## Calculated formation energy, Fermi velocity and mean nearest-neighbour distance of crystals that contain hafnium

We calculated the formation energy, Fermi velocity and mean nearest-neighbour distance of 9 crystals that contain hafnium with LDA. The runs were done in Quantum ESPRESSO 7.5. The table shows the results.

```
crystal  structure  formation energy (eV/atom)  mean Fermi velocity (×10⁵ m/s)  mean nearest-neighbour distance (Å)
Hf2Cu       I4/mmm                      -0.169                           4.447                               2.7677
HfTiCO      P4/mmm                      -1.922                           6.403                               2.1714
HfNbCN         R3m                      -1.367                           6.972                               2.2163
HfTiAsC     P4/mmm                      -0.387                           5.481                               2.3685
HfSi          Cmmm                      -0.539                           5.316                               2.6987
HfNbC          R3m                      -0.593                           3.909                               2.1828
HfN      rock salt                      -2.191                          11.108                               2.2332
HfMoN         P3m1                      -1.073                           5.964                               2.1298
HfNbCN      P4/mmm                      -1.381                           8.126                               2.2184
```

The formation energy is highest for Hf2Cu (-0.169 eV/atom) and lowest for HfN (-2.191 eV/atom). Crystals with a higher Fermi velocity mostly have a lower formation energy. Compare HfTiAsC and HfNbC. HfTiAsC has a higher Fermi velocity, 5.481 ×10⁵ m/s against 3.909 ×10⁵ m/s. Yet its formation energy is higher, -0.387 eV/atom against -0.593 eV/atom. Mean formation energy of the 4 crystals that contain nitrogen: -1.503 eV/atom. Mean formation energy of the others: -0.722 eV/atom.